**Minimum direct gap, mean nearest-neighbour distance, surface energy and ionisation energy in a set of films that contain selenium**

Using r2SCAN+rVV10 in the unnamed code, the minimum direct gap, mean nearest-neighbour distance, surface energy and ionisation energy were calculated for 7 films that contain selenium, and these values make up the table below.

\begin{tabular}{lrrrrrr}
\hline
crystal & crystal structure & film & minimum direct gap (eV) & mean nearest-neighbour distance (Å) & surface energy (J/m²) & ionisation energy (eV) \\
\hline
SnPb2Te2Se(10-10) & P-3m1 & 11.8 Å & 0.588 & 2.9856 & 0.5 & 4.57 \\
Pb5Te3Se2(11-20) & R-3m & 8.9 Å & 1.267 & 2.9567 & 0.4 & 4.90 \\
PbSe(110) & rock salt & 11.0 Å & 0.296 & 2.9558 & 0.6 & 4.55 \\
Pb3SeS2(010) & Immm & 6.0 Å & 1.900 & 2.7013 & 0.3 & 4.59 \\
CdPbSeS(11-20) & R3m & 6.3 Å & 2.131 & 2.6061 & 0.4 & 5.57 \\
LiInSe2(010) & Pna2\_1 & 12.8 Å & 2.290 & 2.5234 & 0.5 & 6.31 \\
Cu4SeO(110) & P-43m & 6.6 Å & 1.089 & 1.9432 & 0.6 & 5.29 \\
\hline
\end{tabular}

Of all the crystals in the table, SnPb2Te2Se(10-10) has the largest mean nearest-neighbour distance at 2.9856 Å, while Cu4SeO(110) has the smallest mean nearest-neighbour distance at 1.9432 Å. The ionisation energy and the mean nearest-neighbour distance appear to be inversely linked, since a higher ionisation energy generally comes with a smaller mean nearest-neighbour distance in this set. One exception can be seen when comparing SnPb2Te2Se(10-10) with PbSe(110). Although SnPb2Te2Se(10-10) has the higher ionisation energy (4.57 eV against 4.55 eV), its mean nearest-neighbour distance of 2.9856 Å is larger than that of PbSe(110), which is 2.9558 Å.